For 11 films that contain titanium, the table gives the minimum direct gap, surface energy, electron affinity and mean nearest-neighbour distance as obtained from r2SCAN+rVV10 calculations carried out with the unnamed code.

\begin{tabular}{lrrrrrr}
\hline
crystal & crystal structure & film & minimum direct gap (eV) & surface energy (J/m²) & electron affinity (eV) & mean nearest-neighbour distance (Å) \\
\hline
TiNiGe(110) & half-Heusler & 7.9 Å & 0.227 & 2.6 & 4.123 & 2.36 \\
Cs2TiBr3Cl3(11-20) & R3m & 11.1 Å & 1.898 & 0.2 & 4.879 & 2.67 \\
ZrTi3O8(010) & Cmmm & 10.0 Å & 1.936 & 1.2 & 5.473 & 1.91 \\
TiGeO4(100) & Cmmm & 12.8 Å & 1.990 & 1.0 & 5.951 & 1.85 \\
TiO2(110) & I4\_1/amd & 12.0 Å & 2.648 & 1.6 & 4.411 & 1.87 \\
KLaTi2O6(100) & I-42m & 10.9 Å & 2.803 & 1.3 & 3.703 & 1.99 \\
Ti3Pb2O8(110) & C2/m & 5.3 Å & 3.111 & 0.8 & 2.762 & 1.92 \\
ZrTiO4(100) & Pmma & 7.8 Å & 3.322 & 1.0 & 4.122 & 1.92 \\
HfTiO4(100) & C2/m & 5.1 Å & 3.381 & 1.3 & 3.035 & 1.94 \\
KLaTiO4(100) & P4/nmm & 7.6 Å & 3.430 & 1.1 & 1.410 & 2.09 \\
MgTiO3(0001) & R-3 & 18.5 Å & 4.035 & 1.4 & 1.985 & 1.89 \\
\hline
\end{tabular}

The highest surface energy in the table belongs to TiNiGe(110) (2.6 J/m²), the lowest to Cs2TiBr3Cl3(11-20) (0.2 J/m²). Knowing the electron affinity of a crystal in this table tells us little about its surface energy. In electron affinity, TiNiGe(110) and ZrTiO4(100) hardly differ (4.123 eV against 4.122 eV). In surface energy, however, they are well apart, at 2.6 J/m² and 1.0 J/m².